Electron affinity and minimum direct gap for a set of films with (10-10) faces

Here we look at 6 films with (10-10) faces. Their electron affinity and minimum direct gap were calculated in SIESTA 5.4.2 with PBEsol+D3, and the table below shows the results.

```
crystal,crystal structure,film,electron affinity (eV),minimum direct gap (eV)
InAs(10-10),wurtzite,7.4 Å,3.9,0.937
Zn2TeSe(10-10),–,"7 Å, Se at the surface",3.6,2.150
SiC(10-10),P6_3mc,"8.0 Å, H-capped",2.4,2.648
HgTe(10-10),wurtzite,4.0 Å,3.5,1.491
ZnTe(10-10),–,"7 Å, Te at the surface",3.3,1.942
InN(10-10),wurtzite,9.3 Å,4.7,0.466
```

As a rule, though not without exceptions, the crystals whose minimum direct gap is larger are those whose electron affinity is smaller. You can see an exception in Zn2TeSe(10-10) and HgTe(10-10): Zn2TeSe(10-10) has the larger minimum direct gap of the two, 2.150 eV compared with 1.491 eV, and still its electron affinity (3.6 eV) is larger than that of HgTe(10-10) (3.5 eV). The electron affinity ranges from 2.4 eV for SiC(10-10) up to 4.7 eV for InN(10-10).